# Computed densities of states near the Fermi level for crystals that contain nitrogen

This table brings together 12 crystals that contain nitrogen and their densities of states near the Fermi level. The numbers come from LDA calculations run in Quantum ESPRESSO 7.5. The structures used here come from an earlier relaxation with r2SCAN. The mean atomic mass is not a result of the calculations. It follows directly from the formula.

```
crystal     structure  DOS within 0.2 eV of the Fermi level (states/eV per atom)  mean atomic mass (u)
HfTiCN          I-4m2                                                       0.30                 63.09
Zr2Ti2CN3        R-3m                                                       0.34                 41.53
Ti3CN2           Immm                                                       0.36                 30.60
TaN         NiAs type                                                       0.26                 97.48
Ti4CN3           Cmmm                                                       0.37                 30.69
Ti3Al2RuN2       P3m1                                                       0.67                 40.83
TaN           WC type                                                       0.04                 97.48
Ti4CN3           C2/m                                                       0.38                 30.69
Hf2TiCN2       I4/mmm                                                       0.28                 74.15
TiNb2N3          Immm                                                       0.44                 45.95
ZrHf3N4          Imm2                                                       0.25                 85.34
Zr3HfN4          C2/m                                                       0.31                 63.52
```

The mean atomic mass and the density of states near the Fermi level mostly pull in opposite directions here: a higher mean atomic mass usually comes with a lower density of states near the Fermi level. Not every crystal fits, though. Ti3Al2RuN2 has a higher mean atomic mass than Ti3CN2 (40.83 u against 30.60 u), yet a higher density of states near the Fermi level (0.67 states/eV per atom against 0.36 states/eV per atom). On average, the density of states near the Fermi level is 0.39 states/eV per atom for the 8 crystals that contain titanium and 0.21 states/eV per atom for the rest. No crystal here goes above the density of states near the Fermi level of Ti3Al2RuN2, which is 0.67 states/eV per atom, or below that of TaN (WC type), which is 0.04 states/eV per atom.